### The density and volume per atom of crystals of three elements

For 7 crystals of three elements, the density and volume per atom were calculated with PET-MAD-S 1.6, using UPET. The results are collected in the table that follows. The mean atomic mass is included for reference. It depends only on the formula and not on any calculation.

| crystal | density (g/cm³) | mean atomic mass (u) | volume per atom (Å³) |
|---|---|---|---|
| Al2SbP3 (P3m1) | 3.140 | 44.8 | 23.68 |
| In2CuAg5 (Pmm2) | 9.830 | 104.1 | 17.58 |
| Al2RhRu (Heusler) | 8.070 | 64.5 | 13.27 |
| Li2HCl (R-3m) | 1.584 | 12.6 | 13.19 |
| TaMoC2 (R-3m) | 11.652 | 75.2 | 10.72 |
| MgSiN2 (I-42d) | 3.159 | 20.1 | 10.57 |
| AlB2N3 (P3m1) | 3.397 | 15.1 | 7.38 |

Among these crystals, TaMoC2 has the highest density, at 11.652 g/cm³, and Li2HCl the lowest, at 1.584 g/cm³. Crystals with a higher density tend, on the whole, to have a higher mean atomic mass as well. One departure from the rule concerns AlB2N3 and Al2SbP3. Although AlB2N3 has the higher density (3.397 g/cm³, compared with 3.140 g/cm³), its mean atomic mass of 15.1 u is lower than the 44.8 u of Al2SbP3. The lower density of Al2SbP3 compared with AlB2N3 follows entirely from the space its atoms occupy: 23.68 Å³ per atom, against 7.38 Å³. This outweighs their greater mass.